### Data for crystals that contain titanium: formation energy and density of states near the Fermi level

Values of formation energy and density of states near the Fermi level are given for 10 crystals that contain titanium. They were obtained from r2SCAN calculations run in GPAW. Mean atomic mass: computed from the formula, independent of the calculations.

```
crystal             mean atomic mass (u)  formation energy (eV/atom)  DOS within 0.2 eV of the Fermi level (states/eV per atom)
Y3TiO6 (P-62m)                     41.06                      -3.435                                                       0.41
TiTaVN3 (Imm2)                     53.63                      -1.368                                                       0.54
Ti3NiSi4 (Pm)                      39.33                      -0.542                                                       0.54
ZrTiN (Pmn2_1)                     51.03                      -1.363                                                       0.46
TiIrSi2 (P2_1/m)                   74.06                      -0.618                                                       0.48
TiVPb2O6 (P4/mmm)                  60.92                      -2.271                                                       0.19
Ti2MoN3 (P-3m1)                    38.95                      -1.353                                                       0.50
TiPd2Sn (Heusler)                  94.85                      -0.613                                                       0.58
Zr4TiN5 (Immm)                     48.28                      -1.913                                                       0.35
Ti2TaRu4W (P4/mmm)                108.10                      -0.394                                                       1.16
```

The formation energy is highest for Ti2TaRu4W and lowest for Y3TiO6, at -0.394 eV/atom and -3.435 eV/atom respectively. The table shows a broad positive relation between density of states near the Fermi level and formation energy: a higher density of states near the Fermi level usually accompanies a higher formation energy. Counter to this, TiTaVN3 combines a higher density of states near the Fermi level than TiIrSi2 (0.54 states/eV per atom against 0.48 states/eV per atom) with a lower formation energy (-1.368 eV/atom against -0.618 eV/atom). Calculations of this kind do not show whether all of these crystals can be made. Some of them exist only on paper.